# Notes on point defects in crystals that contain zinc: substitution energy and distance to the site's neighbours

This table gives the substitution energy and distance to the site's neighbours of 18 point defects in crystals that contain zinc. The values are results of calculations with PET-OMat-S in UPET.

\begin{tabular}{lrrrr}
\hline
crystal & crystal structure & defect & substitution energy (eV) & mean distance to neighbours (Å) \\
\hline
Zn2In2CdO6 & R3m & Al-doped, cell of 44 atoms & -3.7 & 1.83 \\
ZnGeN2 & Pna2\_1 & V-doped, cell of 32 atoms & -0.9 & 1.87 \\
Mg3Zn2CdO6 & P31m & Ga-doped, cell of 36 atoms & -0.4 & 1.89 \\
MgZn2O3 & P3m1 & Ga-doped, cell of 48 atoms & -0.1 & 1.91 \\
ZnGeAs2 & I-42d & B-doped, cell of 32 atoms & 0.9 & 2.15 \\
Mg2ZnO3 & P-3m1 & Cu-doped, cell of 48 atoms & 4.8 & 2.16 \\
Zn6Se5S & P3m1 & P-doped, cell of 48 atoms & 1.5 & 2.32 \\
Zn3HgS4 & Pm & P-doped, +2\% biaxial strain in the (010) plane, cell of 32 atoms & 1.8 & 2.32 \\
Zn2TeSe & R3m & As-doped, cell of 28 atoms & 1.3 & 2.43 \\
Zn2CdSe3 & P3m1 & Cu-doped, cell of 24 atoms & 1.4 & 2.46 \\
ZnCdHgS3 & P3m1 & Mn-doped, +2\% biaxial strain in the (0001) plane, cell of 24 atoms & 0.3 & 2.49 \\
Zn5SeS4 & Cm & Au-doped, cell of 30 atoms & 2.3 & 2.50 \\
MgZn2HgSe4 & Pmm2 & S-doped, cell of 32 atoms & 0.0 & 2.50 \\
CeZnAgAs2 & P3m1 & Al-doped, cell of 30 atoms & 0.2 & 2.58 \\
Zn11Ir2 & I-43m & Ru-doped, cell of 26 atoms & 0.5 & 2.67 \\
ZnAl & R-3m & Pb-doped, cell of 32 atoms & 1.2 & 3.02 \\
Mg14ZnGa & Amm2 & Ag-doped, cell of 32 atoms & -0.4 & 3.07 \\
Mg3ZnN & Pm-3m & In-doped, cell of 35 atoms & 0.0 & 3.08 \\
\hline
\end{tabular}

Among these crystals, the substitution energy of Cu-doped Mg2ZnO3 is highest, namely 4.8 eV. That of Al-doped Zn2In2CdO6 is lowest, namely −3.7 eV. The table gives no sign of a clear link between the distance to the site's neighbours and the substitution energy. A similar distance to the site's neighbours does not imply a similar substitution energy. For B-doped ZnGeAs2 the values are 2.15 Å and 0.9 eV. For Cu-doped Mg2ZnO3 they are 2.16 Å and 4.8 eV. Of the crystals listed, 4 contain cadmium. Their mean substitution energy is −0.6 eV. The mean for the remainder is 0.9 eV.

The defect energies are for neutral defects. Atoms are taken to be exchanged with the pure elements.